Below are 11 crystals that contain iron. Their density of states near the Fermi level and net spin moment per atom come from PW91 calculations run in VASP. Before these calculations, the structures had been relaxed with PBE. The mean atomic mass needs no calculation of the crystal. It is fixed by the chemical formula.

```json
[
  {"crystal": "Fe2CoNi (P2/m)", "mean atomic mass (u)": 57.33, "DOS within 0.2 eV of the Fermi level (states/eV per atom)": 1.013, "net moment per atom (μB)": 1.88},
  {"crystal": "Fe2Ni (I4/mmm)", "mean atomic mass (u)": 56.79, "DOS within 0.2 eV of the Fermi level (states/eV per atom)": 0.824, "net moment per atom (μB)": 1.85},
  {"crystal": "MnFeCo6 (Fm-3m)", "mean atomic mass (u)": 58.05, "DOS within 0.2 eV of the Fermi level (states/eV per atom)": 1.589, "net moment per atom (μB)": 1.62},
  {"crystal": "FeNi2Ir (Pmm2)", "mean atomic mass (u)": 91.36, "DOS within 0.2 eV of the Fermi level (states/eV per atom)": 1.267, "net moment per atom (μB)": 1.00},
  {"crystal": "ZnFeNiAu (Pmm2)", "mean atomic mass (u)": 94.22, "DOS within 0.2 eV of the Fermi level (states/eV per atom)": 0.915, "net moment per atom (μB)": 0.79},
  {"crystal": "ZnFeNiAg (Pmm2)", "mean atomic mass (u)": 71.95, "DOS within 0.2 eV of the Fermi level (states/eV per atom)": 0.844, "net moment per atom (μB)": 0.78},
  {"crystal": "ZnCdFeNi (Pmm2)", "mean atomic mass (u)": 73.08, "DOS within 0.2 eV of the Fermi level (states/eV per atom)": 0.662, "net moment per atom (μB)": 0.72},
  {"crystal": "Fe2GeP (P-6m2)", "mean atomic mass (u)": 53.82, "DOS within 0.2 eV of the Fermi level (states/eV per atom)": 0.667, "net moment per atom (μB)": 0.60},
  {"crystal": "FeB (Pnma)", "mean atomic mass (u)": 33.33, "DOS within 0.2 eV of the Fermi level (states/eV per atom)": 0.818, "net moment per atom (μB)": 0.57},
  {"crystal": "ZrFeP (P-62m)", "mean atomic mass (u)": 59.35, "DOS within 0.2 eV of the Fermi level (states/eV per atom)": 0.570, "net moment per atom (μB)": 0.36},
  {"crystal": "V3Ga2Fe3N2 (P-4m2)", "mean atomic mass (u)": 48.78, "DOS within 0.2 eV of the Fermi level (states/eV per atom)": 0.804, "net moment per atom (μB)": 0.33}
]
```

The density of states near the Fermi level ranges from 0.570 states/eV per atom for ZrFeP up to 1.589 states/eV per atom for MnFeCo6. The net spin moment per atom and the density of states near the Fermi level tend to go together. A larger net spin moment per atom usually comes with a higher density of states near the Fermi level. One case against the tendency: Fe2CoNi has a net spin moment per atom of 1.88 μB and MnFeCo6 one of 1.62 μB, but the density of states near the Fermi level of Fe2CoNi (1.013 states/eV per atom) is lower than that of MnFeCo6 (1.589 states/eV per atom).